The effective electron mass and volume per atom of crystals of space group Pmm2

The table below lists the effective electron mass and volume per atom of 17 crystals of space group Pmm2, all calculated with PBE in VASP 6.6.1.

| crystal | electron mass (mₑ) | volume per atom (Å³) |
|---|---|---|
| SrZr2SnO6 | 0.803 | 14.81 |
| Mg2Zn2Te3Se | 0.130 | 30.19 |
| Ta3NbO10 | 0.587 | 12.75 |
| MgHgTeSe | 0.059 | 32.06 |
| Y2ScAlN4 | 0.453 | 14.54 |
| YSc3Ga2N6 | 0.378 | 11.61 |
| MgCd2SnO4 | 0.628 | 16.49 |
| Zn3CdTeSe2S | 0.088 | 25.57 |
| YScGaInN4 | 0.606 | 12.31 |
| Zr2PdPtSiGe | 0.801 | 19.38 |
| Al4Sb3P | 0.173 | 27.59 |
| Al4GaInAs4P2 | 0.107 | 23.51 |
| BaSrHfPbO6 | 0.278 | 15.20 |
| Al3InSb2P2 | 0.129 | 26.52 |
| CaCdAsI | 0.227 | 39.83 |
| Al3BAs2P2 | 0.356 | 19.68 |
| Ca2ScTaO6 | 0.922 | 13.54 |

Ca2ScTaO6 comes out with the largest effective electron mass in the table, 0.922 mₑ, whilst MgHgTeSe has the smallest effective electron mass, 0.059 mₑ. Crystals whose effective electron mass is larger mostly turn out to have a smaller volume per atom.

SrZr2SnO6 and YSc3Ga2N6 are a case where the tendency fails, since SrZr2SnO6 has the larger effective electron mass (0.803 mₑ compared with 0.378 mₑ) but a volume per atom that is larger (14.81 Å³ compared with 11.61 Å³). Likewise, CaCdAsI has a larger effective electron mass than Zn3CdTeSe2S (0.227 mₑ and 0.088 mₑ respectively), but the volume per atom of CaCdAsI is larger, with 39.83 Å³ against 25.57 Å³.